Below are minimum direct gap, electron affinity and ionisation energy of 11 films that contain antimony. All values come from LDA calculations run in SIESTA 5.4.2. Before these runs, all structures were relaxed using PBEsol.

| crystal | crystal structure | film | minimum direct gap (eV) | electron affinity (eV) | ionisation energy (eV) |
|---|---|---|---|---|---|
| AlGaSbP(11-20) | P3m1 | 6.1 Å | 0.73 | 4.8 | 5.1 |
| NaLiSb2Se4(010) | Cm | 5.7 Å | 0.55 | 4.6 | 5.1 |
| InSb(110) | zinc blende | 6.9 Å | 0.79 | 4.5 | 4.7 |
| Li3SbO4(100) | I4/mmm | 8.3 Å | 2.14 | 4.4 | 6.3 |
| B2SbAs(11-20) | R3m | 3.5 Å | 1.44 | 4.2 | 5.3 |
| Al4GaSb5(11-20) | R3m | 8.7 Å | 1.15 | 4.2 | 4.9 |
| AlGaIn2Sb4(11-20) | P3m1 | 8.9 Å | 1.20 | 3.9 | 4.9 |
| Sb4Te5Se(010) | Cm | 4.2 Å | 1.22 | 3.7 | 4.9 |
| Li4CuAuSb2(11-20) | R3m | 9.0 Å | 0.19 | 3.3 | 3.4 |
| BaCd2Sb2(10-11) | P-3m1 | 11.0 Å | 0.81 | 3.3 | 3.8 |
| Y2Ni2BiSb(11-20) | R3m | 4.5 Å | 0.48 | 3.0 | 3.4 |

Crystals with a higher ionisation energy mostly have a larger minimum direct gap. NaLiSb2Se4(010) and BaCd2Sb2(10-11) run against this: NaLiSb2Se4(010) has the higher ionisation energy (5.1 eV against 3.8 eV), yet its minimum direct gap is smaller, 0.55 eV against 0.81 eV. The minimum direct gap ranges from 0.19 eV for Li4CuAuSb2(11-20) to 2.14 eV for Li3SbO4(100).